What follows is a table of 6 crystals of space group C2/m together with their effective electron mass and band gap. The values are not measured but calculated, using LDA (VWN) as implemented in FLEUR MaX-R8.1. The crystal structures used here had been relaxed beforehand with PBEsol. The mean atomic mass is listed alongside the calculated values, although it follows simply from the composition given by the formula.

```
crystal    electron mass (mₑ)  mean atomic mass (u)  band gap (eV)
Sc4AlGaN6                0.34                  30.0          0.592
Zr3GeO8                  0.63                  39.5          2.172
SiSn3O8                  0.23                  42.7          1.327
GeSn3O8                  0.18                  46.4          0.836
ZrHf2SnO8                1.25                  57.9          2.321
La4Y2O9                  1.25                  58.5          3.701
```

A tendency can be seen between the two properties, in that a larger band gap usually comes with a larger effective electron mass. Compare SiSn3O8 and Sc4AlGaN6. Although the band gap of SiSn3O8 is larger (1.327 eV against 0.592 eV), its effective electron mass (0.23 mₑ) is smaller than the 0.34 mₑ of Sc4AlGaN6.